Calculated band gap and mean nearest-neighbour distance of 13 films that contain indium (PBEsol, VASP).

| crystal | crystal structure | film | band gap (eV) | mean nearest-neighbour distance (Å) |
|---|---|---|---|---|
| In3Ag(111) | – | 9 Å, Ag at the surface | 0.0 | 2.9226 |
| InAu3Pd2Sn6(110) | – | 7 Å, Pd at the surface | 0.0 | 2.8195 |
| In3Ag2(10-10) | P-3m1 | 12.2 Å | 0.0 | 2.8157 |
| Rb3In2AuS3(100) | – | 10 Å, In at the surface | 0.0 | 2.8115 |
| In2Pt(111) | antifluorite | 3.7 Å | 0.0 | 2.7182 |
| InNi2Bi(100) | Pmn2_1 | 6.0 Å | 0.0 | 2.5491 |
| InNi3Bi(11-20) | P-6m2 | 4.3 Å | 0.0 | 2.4975 |
| Ga2In3P5(100) | I-4m2 | 6.0 Å | 0.3 | 2.4436 |
| AlInP2(11-20) | P3m1 | 6.0 Å | 1.1 | 2.3863 |
| YSc2In3N6(100) | C2/m | 13.9 Å | 1.4 | 2.2618 |
| YSc2InN4(100) | I4/mmm | 7.0 Å | 1.0 | 2.2504 |
| ScGa2InO6(10-10) | P-3m1 | 5.7 Å | 2.1 | 1.9434 |
| InCu3O2(100) | P2 | 9.1 Å | 0.0 | 1.9009 |

At 2.9226 Å, the mean nearest-neighbour distance of In3Ag(111) is the largest mean nearest-neighbour distance in the table. At 1.9009 Å, that of InCu3O2(100) is the smallest mean nearest-neighbour distance. Crystals with a larger band gap mostly have a smaller mean nearest-neighbour distance. The trend does not hold for Ga2In3P5(100) and InCu3O2(100). Ga2In3P5(100) has the larger band gap, 0.3 eV against 0.0 eV, but its mean nearest-neighbour distance is larger, 2.4436 Å against 1.9009 Å.